**Transverse speed of sound, bulk modulus and elastic constant C44 of crystals that contain gallium**

In the table below, 13 crystals that contain gallium are listed together with their transverse speed of sound, bulk modulus and elastic constant C44, which were calculated with PBEsol using the unnamed code.

| crystal | transverse speed of sound (km/s) | bulk modulus (GPa) | C44 (GPa) |
|---|---|---|---|
| NbGaCl6 (R-3) | 1.49 | 10.44 | 9.86 |
| SrAlGaS4 (P4/nbm) | 2.71 | 38.73 | 21.48 |
| MgGaInSe4 (R3m) | 1.80 | 44.56 | 12.11 |
| Sr2CaGa3Sn3H3 (R3) | 2.53 | 44.93 | 31.56 |
| Ga5Sb4As (R3m) | 2.40 | 54.28 | 28.97 |
| Ga7Sb3As4 (R3m) | 2.53 | 59.49 | 32.01 |
| Ga2InP3 (I-4m2) | 3.16 | 77.89 | 55.85 |
| GaIn3Cd2O8 (R-3m) | 2.65 | 145.59 | 43.42 |
| ScGaO3 (P6_3cm) | 4.17 | 190.69 | 110.88 |
| NbGaN2 (P3m1) | 3.07 | 191.12 | 39.06 |
| GaNi5As (P4/mmm) | 3.11 | 195.14 | 112.59 |
| Y2Sc5GaN8 (P4/mmm) | 5.16 | 196.22 | 139.89 |
| Ga2InN3 (P-3m1) | 3.93 | 209.16 | 115.54 |

The lowest bulk modulus is obtained for NbGaCl6, with 10.44 GPa, and the highest for Ga2InN3, with 209.16 GPa. As a rule, the crystals with the higher elastic constant C44 are also those with the higher bulk modulus.

An exception is found in Ga2InP3 and NbGaN2: Ga2InP3 has the higher elastic constant C44 of the two (55.85 GPa against 39.06 GPa), yet its bulk modulus is lower than that of NbGaN2 (77.89 GPa against 191.12 GPa). The mean bulk modulus is 198.83 GPa among the 3 crystals that contain nitrogen and 86.17 GPa among those that do not. No statement on whether all of these crystals can be made follows from calculations of this kind, and some of them exist only on paper.